This page collects the volume per atom and maximum atomic spin moment of 12 crystals of space group P6_3/mmc, as calculated with PBE+U in VASP 6.6.1. No calculation is needed for the mean atomic mass, which is fixed by the chemical formula.

```
crystal,volume per atom (Å³),max. spin moment of an atom (μB),mean atomic mass (u)
LiCo2AgO4,10.6,0.0,37
K3LuMn2O7,17.7,3.1,40
Rb3FeCo2F9,15.5,3.8,40
K3FeSi2O7,14.2,4.4,26
Mn4GaHgO7,13.7,4.6,46
EuNiPt2Ge2,18.7,6.7,124
EuAl9Pt,18.9,6.7,54
K3Eu2AuAs2,34.1,6.8,96
Gd2NiP2,19.8,6.9,87
Gd2RhSi3,19.6,6.9,84
Gd3Ag2As3,23.2,6.9,114
Gd9Nb4As,27.8,7.2,133
```

A larger maximum atomic spin moment tends to go with a larger volume per atom, although not in every case. This does not hold for Mn4GaHgO7 and K3LuMn2O7. The maximum atomic spin moment of Mn4GaHgO7 is larger (4.6 μB against 3.1 μB), but its volume per atom of 13.7 Å³ is smaller than the 17.7 Å³ of K3LuMn2O7. The maximum atomic spin moment of K3Eu2AuAs2 and of Gd2NiP2 is nearly identical, at 6.8 μB and 6.9 μB, yet the volume per atom is 34.1 Å³ for K3Eu2AuAs2 and 19.8 Å³ for Gd2NiP2.